A look at maximum shift of a host atom and gap between filled and empty levels in point defects in crystals that contain carbon

None of the numbers below were measured. The maximum shift of a host atom and gap between filled and empty levels of these 8 point defects in crystals that contain carbon were calculated with r2SCAN+rVV10 in the unnamed code.

| crystal | crystal structure | defect | max. shift of a host atom (Å) | gap between filled and empty levels (eV) |
|---|---|---|---|---|
| K2PdC2 | P-3m1 | Pd vacancy, cell of 29 atoms | 0.10 | 1.690 |
| Na2PtC2 | P-3m1 | C vacancy, cell of 29 atoms | 0.28 | 0.346 |
| SiC4 | R-3m | Si vacancy, cell of 69 atoms | 0.21 | 0.065 |
| CaC2 | I4/mmm | Ca vacancy, cell of 47 atoms | 0.12 | 0.034 |
| Y2CS | R-3m | S vacancy, cell of 27 atoms | 0.03 | 0.024 |
| C | Fmmm | H interstitial, cell of 49 atoms | 0.04 | 0.000 |
| SnC | P6_3mc | Li interstitial, cell of 49 atoms | 0.09 | 0.000 |
| GeSiC2 | P-6m2 | C vacancy (next to 3 Si), cell of 35 atoms | 0.05 | 0.000 |

Here gap between filled and empty levels and maximum shift of a host atom go hand in hand. Where the gap between filled and empty levels is larger, the maximum shift of a host atom is usually larger too. The Pd vacancy in K2PdC2 and the Si vacancy in SiC4 go against this trend. The Pd vacancy in K2PdC2 has the larger gap between filled and empty levels (1.690 eV against 0.065 eV), yet its maximum shift of a host atom is smaller, at 0.10 Å against 0.21 Å. The same thing happens with the S vacancy in Y2CS and the Li interstitial in SnC. With 0.024 eV, the S vacancy in Y2CS has the larger gap between filled and empty levels of the two (the Li interstitial in SnC has 0.000 eV), and still its maximum shift of a host atom is smaller, at 0.03 Å against 0.09 Å for the Li interstitial in SnC.